### Computed volume per atom, density, maximum atomic spin moment and minimum direct gap of crystals of space group R-3

This table covers 6 crystals of space group R-3. Its columns show the volume per atom, density, maximum atomic spin moment and minimum direct gap. Each value is the result of a calculation with PBEsol, done in VASP 6.6.1.

| crystal | volume per atom (Å³) | density (g/cm³) | max. spin moment of an atom (μB) | minimum direct gap (eV) |
|---|---|---|---|---|
| BaNi2Sb2O8 | 13.95 | 5.73 | 1.47 | 0.3 |
| BaNi2As2O8 | 12.72 | 5.35 | 1.52 | 1.6 |
| BaV2Ni2O8 | 12.24 | 5.06 | 1.34 | 1.0 |
| BaNi2N2O8 | 10.46 | 5.02 | 1.45 | 1.2 |
| MnZnO3 | 9.67 | 5.78 | 2.63 | 1.5 |
| MnSiO3 | 9.41 | 4.63 | 4.35 | 2.2 |

MnSiO3 has the largest minimum direct gap in the table, at 2.2 eV. BaNi2Sb2O8 has the smallest, at 0.3 eV. In most cases, the crystal with the larger minimum direct gap also has the larger maximum atomic spin moment. The tendency does not hold for BaNi2As2O8 and MnZnO3. With 1.6 eV against 1.5 eV, BaNi2As2O8 has the larger minimum direct gap, but with 1.52 μB against 2.63 μB, its maximum atomic spin moment is smaller.